**Calculated formation energy, density and transverse speed of sound for crystals that contain gallium**

Here we look at 9 crystals that contain gallium. For each one, the table gives the formation energy, density and transverse speed of sound, calculated with PET-MAD-S 1.6 using UPET 0.3.1.

| crystal | formation energy (eV/atom) | density (g/cm³) | transverse speed of sound (km/s) |
|---|---|---|---|
| Al3GaP4 (P-43m) | -0.68 | 2.79 | 4.146 |
| Al3GaSb3As (Pm) | -0.30 | 4.43 | 2.623 |
| Al3Ga2InPN5 (Cm) | -0.75 | 4.67 | 4.298 |
| GaIn2Cu3Se3S3 (P31m) | -0.52 | 5.14 | 2.045 |
| AlGa2SbN2 (Cm) | -0.42 | 5.72 | 3.203 |
| Y2ScGaN4 (P2/m) | -1.51 | 5.74 | 4.103 |
| Ga5BAs2N4 (P3m1) | -0.34 | 5.86 | 3.570 |
| AlGa3In2N6 (P31m) | -0.61 | 6.09 | 3.850 |
| GaInTlSb3 (Imm2) | -0.12 | 6.19 | 1.833 |

The crystal with the highest transverse speed of sound is Al3Ga2InPN5 (4.298 km/s), and the one with the lowest transverse speed of sound is GaInTlSb3 (1.833 km/s). As a rule, crystals with a higher formation energy have a lower transverse speed of sound, though the rule does not hold in every case.

One exception is given by Ga5BAs2N4 and GaIn2Cu3Se3S3, with values of formation energy of -0.34 eV/atom and -0.52 eV/atom and values of transverse speed of sound of 3.570 km/s and 2.045 km/s. Here the crystal with the higher formation energy, Ga5BAs2N4, has the higher transverse speed of sound. It helps to compare groups. Among the 5 crystals that contain nitrogen, the transverse speed of sound averages 3.805 km/s, whereas the remaining crystals average 2.662 km/s.